**Crystals of space group I-4m2 that contain phosphorus: band gap, volume per atom and density**

The following table gathers calculated band gap, volume per atom and density for 9 crystals of space group I-4m2 that contain phosphorus. The calculations were performed in SIESTA 5.4.2 at the WC level. It should be borne in mind that the mean atomic mass follows from the formula rather than from the calculations.

| crystal | band gap (eV) | mean atomic mass (u) | volume per atom (Å³) | density (g/cm³) |
|---|---|---|---|---|
| Ga5AsP4 | 1.42 | 54.74 | 20.985 | 4.33 |
| Al5AsP4 | 1.36 | 33.37 | 21.177 | 2.62 |
| GaIn2P3 | 0.77 | 65.38 | 24.024 | 4.52 |
| In5AsP4 | 0.41 | 77.29 | 26.339 | 4.87 |
| CaMnFeP2 | 0.00 | 42.56 | 14.235 | 4.97 |
| BaGaCuP2 | 0.00 | 66.51 | 19.933 | 5.54 |
| In3SbP2 | 0.00 | 88.03 | 28.724 | 5.09 |
| CaGaCuP2 | 0.00 | 47.06 | 17.763 | 4.40 |
| SrGaCuP2 | 0.00 | 56.57 | 18.844 | 4.98 |

No crystal in the table exceeds In3SbP2 in volume per atom (28.724 Å³), and none falls below CaMnFeP2 (14.235 Å³). In most cases, the crystal with the larger volume per atom of a given pair is also the one with the higher mean atomic mass. Compare Al5AsP4 with SrGaCuP2: the volume per atom is larger for Al5AsP4 (21.177 Å³, against 18.844 Å³), whereas the mean atomic mass is lower (33.37 u, against 56.57 u). Down the group, the volume per atom increases steadily: CaGaCuP2 17.763 Å³, SrGaCuP2 18.844 Å³, BaGaCuP2 19.933 Å³.